### Worked example: formation energy and minimum optical phonon frequency of crystals of space group I4/m

Here we look at 14 crystals of space group I4/m. Their formation energy and minimum optical phonon frequency, given in the table, come from calculations with MACE-MPA-0 carried out in MACE 0.3.16.

```
crystal    formation energy (eV/atom)  min. optical phonon at Γ (cm⁻¹)
ZrTiPb2O6                      -2.502                              -94
Sc2AlRuO6                      -2.527                             -319
Sr2RuGeO6                      -2.098                               28
Ca2TiSnO6                      -2.806                             -144
Ca2ScTaO6                      -3.326                             -153
Ba2NbBiO6                      -2.584                              -44
Sr2ZrSnO6                      -2.901                              -80
Sr2RuPbO6                      -1.881                             -110
Mg4CdO5                        -2.438                              152
ScTiBi2O6                      -2.326                             -102
Sr2RuSnO6                      -2.102                              -71
RuSnPb2O6                      -1.280                             -102
Sr2HfTiO6                      -3.414                              -40
Sc4GaN5                        -1.537                               79
```

- The formation energy is highest for RuSnPb2O6, at -1.280 eV/atom, and lowest for Sr2HfTiO6, at -3.414 eV/atom.
- No clear connection between the formation energy and the minimum optical phonon frequency can be read from these values.
- Along Sr2RuGeO6 -2.098 eV/atom, Sr2RuSnO6 -2.102 eV/atom, Sr2RuPbO6 -1.881 eV/atom, where only one element is exchanged for its neighbour in the same group, the formation energy changes direction along the way.

A reader working through the table will find that a few phonon frequencies are negative. Each of these represents an imaginary frequency, and so the corresponding structure is not stable in this form.